Listed below are 11 crystals of space group C2/m that contain oxygen with their net spin moment per atom and band gap on the k-point mesh, as obtained from r2SCAN calculations in VASP. These calculations were performed on structures that had already been relaxed at the PBE+U level. A gap below 0.1 eV counts as zero. The mean atomic mass listed in the table follows from the formula of each crystal rather than from the computed results.

```
crystal      net moment per atom (μB)  gap on the k-point mesh (eV)  mean atomic mass (u)
TiVCuO4                         0.000                          0.00                  32.3
V6Ag3O13                        0.318                          0.00                  38.1
K2Ta4Fe2O13                     0.381                          0.78                  53.4
K2Hf4Cr2O13                     0.191                          0.38                  52.6
LiVCo2O6                        0.000                          1.00                  27.2
SrCoC2O6                        0.000                          1.65                  26.7
MgMnW2O8                        0.416                          2.53                  47.9
Ba2NiAs2O8                      0.154                          1.06                  47.0
K2Nb4Cr2O13                     0.000                          0.00                  36.3
NbCoO4                          0.001                          1.06                  36.0
V3Ag2SbO8                       0.143                          0.40                  44.2
```

In general, a higher mean atomic mass goes with a larger net spin moment per atom in this table, although the relation does not hold for every pair. Against this tendency, the net spin moment per atom of Ba2NiAs2O8 (0.154 μB) is smaller than that of V6Ag3O13 (0.318 μB), even though the mean atomic mass of Ba2NiAs2O8 (47.0 u) is higher than that of V6Ag3O13 (38.1 u). When the table is divided into the 3 crystals that contain cobalt and the rest, mean values of the net spin moment per atom of 0.000 μB and 0.200 μB are found.